**Distance to the site's neighbours and change in volume per atom across point defects in crystals that contain tellurium**

This page collects the calculated distance to the site's neighbours and change in volume per atom of 17 point defects in crystals that contain tellurium, obtained with PET-OMAD-S in UPET 0.3.1.

| crystal | crystal structure | defect | mean distance to neighbours (Å) | change in volume (%) |
|---|---|---|---|---|
| PdTe | NiAs type | P-doped, cell of 32 atoms | 2.491 | -1.6 |
| MgCdTeS | R3m | In-doped, cell of 28 atoms | 2.632 | 0.9 |
| HgZnTe2 | P-4m2 | 6.25% Bi | 2.722 | 0.3 |
| BiSbTe3 | Immm | 16.7% As | 3.050 | -3.2 |
| Cu2HgSnTe4 | I-42m | Li-doped, cell of 40 atoms | 2.705 | -1.1 |
| Pb8Te7Se | C2/m | 6.25% Sb | 3.096 | -0.7 |
| HfSnTe2S2 | Imma | Sb-doped, cell of 24 atoms | 2.951 | -1.1 |
| Cu2TeSe | P3m1 | 16.7% Cl | 2.617 | 2.6 |
| InCuTe2 | I-42d | Si-doped, cell of 32 atoms | 2.633 | -1.4 |
| Zn5TeSe4 | R3m | Bi-doped, cell of 30 atoms | 2.813 | 3.9 |
| MgHg4Te5 | I-4m2 | Ga-doped, cell of 30 atoms | 2.658 | -0.7 |
| BaTe2 | I4/mcm | 12.5% Cs | 3.703 | 1.8 |
| FeTe2 | Pnnm | 25% Co | 2.555 | 0.4 |
| SnPbTe2 | Pmma | 25% In | 3.170 | -1.6 |
| LiSnTeSe | R3m | 14.3% Br | 2.934 | 1.8 |
| AlCd2AgTe4 | Pmm2 | Bi-doped, cell of 32 atoms | 2.758 | 0.3 |
| AlAuTe2 | R3m | Pb-doped, cell of 28 atoms | 3.109 | 1.1 |

Across these crystals, distance to the site's neighbours and change in volume per atom do not follow each other in any clear way. BaTe2 with 12.5% Cs has the largest distance to the site's neighbours in the table, 3.703 Å, and P-doped PdTe the smallest distance to the site's neighbours, 2.491 Å.